### Computed distance to the site's neighbours and change in volume per atom across a set of point defects in crystals that contain rhenium

The table below lists the distance to the site's neighbours and change in volume per atom of 8 point defects in crystals that contain rhenium, all calculated with PET-MAD-S 1.6 in UPET 0.3.1.

| crystal | crystal structure | defect | mean distance to neighbours (Å) | change in volume (%) |
|---|---|---|---|---|
| ReO3 | ReO3 type | V-doped, cell of 32 atoms | 1.8786 | -0.89 |
| Re3MoO12 | Pmmm | Nb-doped, cell of 32 atoms | 1.9498 | 1.74 |
| ReMoO6 | P4mm | 16.7% F | 1.9627 | 2.99 |
| ReB2 | P6_3/mmc | Fe-doped, cell of 24 atoms | 2.2159 | -2.00 |
| ReTeS | F-43m | 12.5% As | 2.4725 | 0.57 |
| RuRe2B2 | P4/mbm | 12.5% W | 2.6400 | 0.63 |
| Be4GaRe | F-43m | Cd-doped, cell of 24 atoms | 2.6554 | 2.32 |
| ReMoTe2S2 | Imm2 | Bi-doped, cell of 24 atoms | 2.9094 | 1.17 |

Across the table, the change in volume per atom ranges from -2.00 % for Fe-doped ReB2 to 2.99 % for ReMoO6 with 16.7% F. Here the distance to the site's neighbours and the change in volume per atom appear to be largely unrelated.